Using SIESTA 5.4.2 and PBEsol, we calculated the formation energy, density and volume per atom of 11 crystals of space group I4mm that contain germanium, and the table that follows lists them for each crystal.

```
crystal    formation energy (eV/atom)  density (g/cm³)  volume per atom (Å³)
CsPtGe3                        -0.247            8.093                22.401
SrAgGe3                        -0.361            6.287                21.837
SrAuGe3                        -0.469            7.689                21.702
SrPdGe3                        -0.630            6.651                20.569
SrPtGe3                        -0.683            8.097                20.532
SrCuGe3                        -0.398            6.175                19.850
WSiGe                          -0.184           11.048                14.256
ZrW3Si7Ge                      -0.397            8.877                14.216
NbW3Si7Ge                      -0.439            9.130                13.847
W3MoSi7Ge                      -0.438            9.335                13.588
VW3Si7Ge                       -0.429            8.991                13.416
```

The volume per atom is largest for CsPtGe3, at 22.401 Å³, and smallest for VW3Si7Ge, at 13.416 Å³. There is a general tendency in the table for the volume per atom to decrease as the density increases. Contrary to this tendency, CsPtGe3 has a higher density than SrCuGe3 (8.093 g/cm³ against 6.175 g/cm³), while its volume per atom is larger (22.401 Å³ against 19.850 Å³). Although CsPtGe3 has the larger volume per atom, it is the denser of the two, because its atoms are heavier on average: 109.2 u against 73.8 u for SrCuGe3. Since density is the mean atomic mass divided by the volume per atom, this difference in mass accounts for the result. Going down the group in SrCuGe3 19.850 Å³, SrAgGe3 21.837 Å³, SrAuGe3 21.702 Å³, the volume per atom follows no single direction.